The ionisation energy, mean nearest-neighbour distance and band gap of 6 sheets that contain scandium were calculated with LDA in SIESTA 5.4.2 and are gathered in the table that follows.

| crystal | form | ionisation energy (eV) | mean nearest-neighbour distance (Å) | band gap (eV) |
|---|---|---|---|---|
| ScGaS3 | single layer | 6.835 | 2.331 | 0.98 |
| ScBiS3 | single layer | 6.606 | 2.522 | 1.94 |
| Sc2Ge2S5 | single layer | 6.041 | 2.565 | 0.90 |
| Sc2TeSe2 | single layer | 5.727 | 2.659 | 0.92 |
| Sc2Pb2S5 | single layer | 6.291 | 2.669 | 0.43 |
| Sc2Te3 | 2 layers | 5.335 | 2.834 | 0.24 |

The highest ionisation energy in the set belongs to ScGaS3 (6.835 eV), and the lowest belongs to Sc2Te3 (5.335 eV). On the whole, the ionisation energy runs against the mean nearest-neighbour distance. Where the mean nearest-neighbour distance is larger, the ionisation energy is usually lower. Compare Sc2Pb2S5 with Sc2Ge2S5. The former has the larger mean nearest-neighbour distance, 2.669 Å against 2.565 Å, but its ionisation energy is higher, 6.291 eV against 6.041 eV.